# The elastic constant C33 and bulk modulus of crystals of space group P4/nmm that contain arsenic

What follows is a table of 13 crystals of space group P4/nmm that contain arsenic, each given with its elastic constant C33 and bulk modulus. None of these figures was measured: they come from calculations with PBEsol, carried out in VASP. Calculations of this kind cannot show whether all of these crystals can actually be made, and some of them exist only on paper.

```json
[
  {"crystal": "NaTiAs", "C33 (GPa)": 58.0, "bulk modulus (GPa)": 45.08},
  {"crystal": "NaFeAs", "C33 (GPa)": 57.3, "bulk modulus (GPa)": 51.85},
  {"crystal": "BaZnAsF", "C33 (GPa)": 74.1, "bulk modulus (GPa)": 56.19},
  {"crystal": "LiBeAs", "C33 (GPa)": 98.6, "bulk modulus (GPa)": 56.55},
  {"crystal": "SrZnAsF", "C33 (GPa)": 79.6, "bulk modulus (GPa)": 59.80},
  {"crystal": "CaZnAsF", "C33 (GPa)": 91.5, "bulk modulus (GPa)": 65.06},
  {"crystal": "YCuAs2", "C33 (GPa)": 141.2, "bulk modulus (GPa)": 99.80},
  {"crystal": "NbAsO5", "C33 (GPa)": 125.6, "bulk modulus (GPa)": 105.29},
  {"crystal": "CdCoAs", "C33 (GPa)": 184.3, "bulk modulus (GPa)": 108.30},
  {"crystal": "SrPdPtAs2", "C33 (GPa)": 166.1, "bulk modulus (GPa)": 111.30},
  {"crystal": "TaSiAs", "C33 (GPa)": 355.8, "bulk modulus (GPa)": 174.54},
  {"crystal": "MoSiAs", "C33 (GPa)": 309.0, "bulk modulus (GPa)": 177.70},
  {"crystal": "WSiAs", "C33 (GPa)": 312.7, "bulk modulus (GPa)": 185.73}
]
```

Broadly speaking, bulk modulus and elastic constant C33 increase together in this table. The trend fails for NaFeAs against NaTiAs: NaFeAs leads in bulk modulus (51.85 GPa against 45.08 GPa), but its elastic constant C33 is lower (57.3 GPa against 58.0 GPa). The highest elastic constant C33 in the table belongs to TaSiAs (355.8 GPa), the lowest to NaFeAs (57.3 GPa). The elastic constant C33 decreases without interruption in the series CaZnAsF 91.5 GPa, SrZnAsF 79.6 GPa, BaZnAsF 74.1 GPa, in which one element descends through its group. A mean elastic constant C33 of 325.8 GPa is found for the 3 entries that contain silicon, compared with 107.6 GPa for the rest.